## Density and mean nearest-neighbour distance across crystals of space group Cm that contain tin

Using the unnamed code with PBE, we obtained the density and mean nearest-neighbour distance of 14 crystals of space group Cm that contain tin, listed in the table below. No calculation was needed for the mean atomic mass, which follows from the formula. Densities from PBE are usually slightly too low, as the volumes it gives are slightly larger than measured.

| crystal | mean atomic mass (u) | density (g/cm³) | mean nearest-neighbour distance (Å) |
|---|---|---|---|
| Si8GeSnC2 | 36.7 | 3.42 | 2.137 |
| Si4Ge2SnC | 48.5 | 4.04 | 2.218 |
| Zn4CdSnO6 | 49.1 | 5.84 | 2.030 |
| Si2GeSn2C3 | 50.3 | 5.16 | 1.926 |
| ZrHf2SnO8 | 57.9 | 6.68 | 2.073 |
| Si2GeSn | 61.9 | 4.13 | 2.464 |
| Si2Ge3Sn2C | 65.4 | 4.92 | 2.293 |
| Si2Ge3Sn | 65.5 | 4.46 | 2.458 |
| Si2Ge3Sn3 | 78.8 | 4.52 | 2.525 |
| GeSn2C | 80.5 | 5.95 | 2.370 |
| SiGe4Sn3 | 84.3 | 5.02 | 2.546 |
| SiGe5Sn6 | 92.0 | 5.14 | 2.598 |
| Ge3Sn5 | 101.4 | 5.02 | 2.672 |
| Cs2SnI3BrCl2 | 101.8 | 3.90 | 2.985 |

Of all entries, Cs2SnI3BrCl2 has the largest mean nearest-neighbour distance, 2.985 Å, and Si2GeSn2C3 the smallest, 1.926 Å. The mean atomic mass and the mean nearest-neighbour distance tend to move together. Where the mean atomic mass is higher, the mean nearest-neighbour distance is mostly larger too. An exception appears between Si2GeSn2C3 (mean atomic mass 50.3 u, mean nearest-neighbour distance 1.926 Å) and Si8GeSnC2 (mean atomic mass 36.7 u, mean nearest-neighbour distance 2.137 Å). The mean atomic mass is higher for Si2GeSn2C3, but its mean nearest-neighbour distance is smaller.